# Mean nearest-neighbour distance and band gap of films with (100) faces that contain antimony

We take 13 films with (100) faces that contain antimony and compare their mean nearest-neighbour distance and band gap, calculated with r2SCAN using VASP 6.6.1.

| crystal | crystal structure | film | mean nearest-neighbour distance (Å) | band gap (eV) |
|---|---|---|---|---|
| BSbO4(100) | I-4 | 7.2 Å | 1.5190 | 3.33 |
| B3Sb2As(100) | Imm2 | 3.6 Å | 2.0564 | 1.14 |
| AlGa2Sb2As(100) | Imm2 | 4.3 Å | 2.5120 | 1.07 |
| Ga2InSbAs2(100) | Imm2 | 6.3 Å | 2.5149 | 0.46 |
| Ga3In2SbAs4(100) | I-4m2 | 6.3 Å | 2.5387 | 0.00 |
| OsSb2(100) | Pnnm | 6.0 Å | 2.5520 | 0.00 |
| Ga3Sb2As(100) | I-4m2 | 6.3 Å | 2.5569 | 0.21 |
| Al4GaSb5(100) | Imm2 | 6.5 Å | 2.6619 | 0.28 |
| SrCu2Sb2(100) | P4/nmm | 4.5 Å | 2.6738 | 0.00 |
| Al2InSb3(100) | I-4m2 | 6.7 Å | 2.7079 | 0.28 |
| LaAgSb2(100) | P4/nmm | 4.4 Å | 2.9390 | 0.00 |
| ThSb2(100) | P4/nmm | 8.7 Å | 3.1082 | 0.00 |
| La2Sb(100) | I4/mmm | 4.6 Å | 3.2283 | 0.00 |

Mean nearest-neighbour distance and band gap roughly move against each other: where the mean nearest-neighbour distance is larger, the band gap is mostly smaller. Compare Al2InSb3(100) and Ga3In2SbAs4(100). The mean nearest-neighbour distance of Al2InSb3(100) is larger (2.7079 Å against 2.5387 Å), but its band gap is larger (0.28 eV against 0.00 eV).